The following 13 crystals of space group I-42d are listed with their minimum direct gap and volume per atom, as calculated in VASP with MS1.

```
crystal  minimum direct gap (eV)  volume per atom (Å³)
TiCdN2                      2.85                14.059
CaTiN2                      3.07                14.615
MgGeP2                      1.99                22.122
BeGeN2                      3.81                 9.164
SiS2                        4.06                23.010
AlAuTe2                     0.52                29.487
MgTiN2                      3.08                12.549
CdSiAs2                     1.09                24.073
TiZnN2                      2.83                12.109
MgGeN2                      3.07                11.683
Al2GeSe                     1.82                23.903
MgGeAs2                     1.16                24.991
CdSiP2                      1.81                21.332
```

Volume per atom: maximum 29.487 Å³ (AlAuTe2), minimum 9.164 Å³ (BeGeN2). In most cases, the larger the volume per atom, the smaller the minimum direct gap. One exception: SiS2, with volume per atom 23.010 Å³, has a minimum direct gap of 4.06 eV, while TiZnN2, with volume per atom 12.109 Å³, has 2.83 eV. So SiS2 has the larger volume per atom but its minimum direct gap is larger. Of the crystals listed, 6 contain nitrogen. Their mean volume per atom is 12.363 Å³, against 24.131 Å³ for the others. Down one group, with the other element fixed, the volume per atom increases step by step: MgGeN2 11.683 Å³, MgGeP2 22.122 Å³, MgGeAs2 24.991 Å³.